This table gives density, lattice parameter a and formation energy for 7 crystals of space group Fd-3m that contain carbon. Calculations done in UPET at the PET-OMAD-S level. Not computed: mean atomic mass. It is fixed by the formula.

\begin{tabular}{lrrrr}
\hline
crystal & density (g/cm³) & a (Å) & mean atomic mass (u) & formation energy (eV/atom) \\
\hline
Ta2C & 15.0 & 8.7073 & 124.64 & -0.554 \\
Nb2CN & 8.1 & 8.8506 & 52.96 & -0.970 \\
Nb2C & 7.8 & 8.7506 & 65.94 & -0.488 \\
NbVC2 & 7.0 & 8.5882 & 41.97 & -0.532 \\
Ge2C & 6.1 & 8.8290 & 52.42 & 0.821 \\
Ti2C & 4.6 & 8.5498 & 35.91 & -0.723 \\
Si2C & 3.4 & 8.0784 & 22.73 & 0.546 \\
\hline
\end{tabular}

Most crystals here follow one pattern. The higher the mean atomic mass, the larger the lattice parameter a. A few break it. Not all pairs follow. For Ta2C, mean atomic mass is 124.64 u and lattice parameter a is 8.7073 Å. For Nb2CN, mean atomic mass is 52.96 u and lattice parameter a is 8.8506 Å. So the higher mean atomic mass comes with the smaller lattice parameter a here. Nb2CN has the largest lattice parameter a in the table, 8.8506 Å. Si2C has the smallest, 8.0784 Å.